For 20 crystals that contain magnesium we calculated the volume per atom and Poisson's ratio with SevenNet-l3i5+D3(BJ), running SevenNet 0.13.0, and the results are summarised below.

| crystal | structure | volume per atom (Å³) | Poisson's ratio |
|---|---|---|---|
| MgZnH4O4 | C2/m | 8.03 | 0.233 |
| Mg2ZnO3 | P2_1/m | 9.53 | 0.268 |
| Mg2TiGeO6 | R3 | 10.10 | 0.293 |
| Li2MgSb2O7 | I4/mmm | 11.47 | 0.241 |
| MgZnF4 | I4_1md | 11.53 | 0.319 |
| Mg2In2O5 | C2/m | 11.99 | 0.287 |
| Mg2Ga2O5 | P2_1/m | 12.02 | 0.306 |
| MgZn5O6 | R3 | 12.11 | 0.370 |
| MgZn4CdO6 | Cm | 12.78 | 0.380 |
| Mg2GeSnO6 | Cc | 12.89 | 0.318 |
| MgSnO2 | I4mm | 16.78 | 0.348 |
| Mg3Cd3Se2S4 | Cm | 19.63 | 0.296 |
| Mg3As2 | P-3m1 | 20.54 | 0.325 |
| Mg5Zn3TeSeS6 | Cm | 22.75 | 0.369 |
| Mg7Se2S5 | I-4m2 | 23.28 | 0.366 |
| MgZn3Se4 | Cm | 23.59 | 0.366 |
| MgHgS2 | P3m1 | 24.10 | 0.375 |
| Mg3Bi2 | P-3m1 | 27.54 | 0.401 |
| CaMg2Sb2 | P-3m1 | 27.54 | 0.298 |
| Mg4ZnCdTe6 | Cm | 32.56 | 0.369 |

At the top end, Mg3Bi2 reaches a Poisson's ratio of 0.401, and at the bottom end MgZnH4O4 has 0.233. The Poisson's ratio generally follows the volume per atom: where one is larger, the other is usually higher. One exception is CaMg2Sb2, whose volume per atom of 27.54 Å³ is larger than the 12.11 Å³ of MgZn5O6, whilst its Poisson's ratio, 0.298, is lower than 0.370. Li2MgSb2O7 and MgZnF4 are close in volume per atom, 11.47 Å³ against 11.53 Å³, but not in Poisson's ratio, 0.241 against 0.319. Averaged over the 10 crystals that contain oxygen, the Poisson's ratio is 0.304. For the others it is 0.348.